For 12 crystals with the antifluorite structure, the lattice parameter a, band gap and density were calculated with PBE using ABINIT. The values are given below. Measured volumes are usually slightly smaller than those from PBE, and measured densities correspondingly slightly higher.

| crystal | a (Å) | band gap (eV) | density (g/cm³) |
|---|---|---|---|
| Mg2Si | 6.3636 | 0.2 | 1.98 |
| Li2O | 4.6318 | 5.0 | 2.00 |
| Li2Se | 6.0072 | 3.0 | 2.85 |
| K2Te | 8.2398 | 2.1 | 2.44 |
| K2Se | 7.7455 | 2.1 | 2.25 |
| Na2S | 6.5926 | 2.4 | 1.81 |
| Mg2Pb | 6.9253 | 0.0 | 5.12 |
| Al2W | 6.1051 | 0.0 | 6.94 |
| Si2Sn | 6.5646 | 0.0 | 4.11 |
| Al2Au | 6.0597 | 0.0 | 7.49 |
| Li2S | 5.7062 | 3.4 | 1.64 |
| K2S | 7.4745 | 2.3 | 1.75 |

Band gap and density run roughly against each other: the crystals with a larger band gap mostly have a lower density. An exception is found for Li2Se and Mg2Si: Li2Se has the larger band gap of the two (3.0 eV against 0.2 eV), yet its density is higher (2.85 g/cm³ against 1.98 g/cm³). A mean band gap of 3.8 eV is obtained for the 3 crystals that contain lithium, compared with 1.0 eV for the others.